For 12 crystals that contain silicon, the volume per atom, maximum zone-centre phonon frequency without LO shift, density and minimum optical phonon frequency were calculated with non-SCC DFTB in DFTB+ 25.1, and the results are collected in the table.

```
crystal  structure  volume per atom (Å³)  max. phonon at Γ, no LO shift (cm⁻¹)  density (g/cm³)  min. optical phonon at Γ (cm⁻¹)
SiO2          Pa-3                   7.0                                893.44              4.8                            371.1
SiC       wurtzite                  10.6                                784.55              3.2                            273.9
SiC           Amm2                  11.3                                906.53              2.9                            252.8
SiC2          P3m1                   9.2                               1137.98              3.2                            252.3
SiC2         P-3m1                   9.3                               1164.21              3.1                            226.0
SiO2        rutile                   7.5                               1064.39              4.4                            209.6
SiC         P6_3mc                  10.5                                800.27              3.2                            202.7
Si3N4       P6_3/m                  10.5                               1149.55              3.2                            132.5
SiO2        P3_121                  12.3                               1177.80              2.7                            110.8
SiO2        P3_221                  12.3                               1177.81              2.7                            110.8
SiO2         Fd-3m                  16.2                               1276.67              2.1                           -103.1
SiO2      P6_3/mmc                  16.2                               1277.03              2.1                           -104.7
```

The highest maximum zone-centre phonon frequency without LO shift in the table belongs to SiO2 (P6_3/mmc) (1277.03 cm⁻¹), the lowest to SiC (wurtzite) (784.55 cm⁻¹). There is a tendency for the minimum optical phonon frequency to be lower where the maximum zone-centre phonon frequency without LO shift is higher.

The trend does not hold everywhere. Compared with SiC (P6_3mc), SiC2 (P3m1) has a higher maximum zone-centre phonon frequency without LO shift (1137.98 cm⁻¹ against 800.27 cm⁻¹), but its minimum optical phonon frequency is higher (252.3 cm⁻¹ against 202.7 cm⁻¹). Taking the 5 crystals that contain carbon as a group, their mean maximum zone-centre phonon frequency without LO shift is 958.71 cm⁻¹. The remaining crystals average 1145.24 cm⁻¹.

A negative entry in the phonon table should be read as an imaginary frequency. Such a frequency means that this form of the structure is not stable.